For this part of the report, 11 sheets that contain selenium were calculated with PBEsol in GPAW, and their mean nearest-neighbour distance and density of states near the Fermi level are given in the table.

| crystal | mean nearest-neighbour distance (Å) | DOS within 0.2 eV of the Fermi level (states/eV per atom) |
|---|---|---|
| Ga2TeSeS | 2.537 | 0.25 |
| HfSnSe4 | 2.674 | 0.19 |
| CuSe | 2.417 | 0.64 |
| ReWSe2S2 | 2.422 | 0.44 |
| TiTaSnSe6 | 2.538 | 0.21 |
| GaAgTeSe | 2.529 | 0.64 |
| Ge3Te3SeS2 | 2.539 | 0.46 |
| WSnSe4 | 2.555 | 0.44 |
| Ga3Au3Se4S2 | 2.389 | 0.45 |
| Ni2TeSe | 2.338 | 0.89 |
| GePb3Se7S | 2.657 | 0.32 |

I found that a higher density of states near the Fermi level usually went together with a smaller mean nearest-neighbour distance. This did not hold for GaAgTeSe and Ga3Au3Se4S2. The density of states near the Fermi level of GaAgTeSe was higher, 0.64 states/eV per atom against 0.45 states/eV per atom, yet its mean nearest-neighbour distance was larger, 2.529 Å against 2.389 Å.